For 11 crystals of space group P-3m1 that contain selenium we list here the minimum direct gaps, which were obtained from calculations with r2SCAN, carried out in VASP. Before these calculations were made, the structures had been relaxed with a different method, PBE+D3(BJ). Of the quantities in the table, only the mean atomic mass is not a calculated result, being given by the formula of each crystal.

| crystal | mean atomic mass (u) | minimum direct gap (eV) |
|---|---|---|
| W2SeS3 | 90 | 1.813 |
| Mo2Se3S | 77 | 1.544 |
| MoTeSe | 101 | 1.376 |
| ZrHfSe2S2 | 82 | 1.281 |
| ZrHfSe4 | 98 | 1.255 |
| Sn3Se2S4 | 71 | 1.244 |
| ZrSeS | 67 | 0.949 |
| Zr3Se2S4 | 62 | 0.925 |
| W2Te3Se | 138 | 0.656 |
| TiSn3Se8 | 86 | 0.483 |
| HfSn3Se8 | 97 | 0.457 |

Among these crystals the minimum direct gap is largest for W2SeS3, at 1.813 eV, and smallest for HfSn3Se8, at 0.457 eV. No clear connection between the minimum direct gap and the mean atomic mass can be made out in this table. Grouping the crystals shows a mean minimum direct gap of 0.728 eV for the 3 that contain tin, set against 1.225 eV for all the others.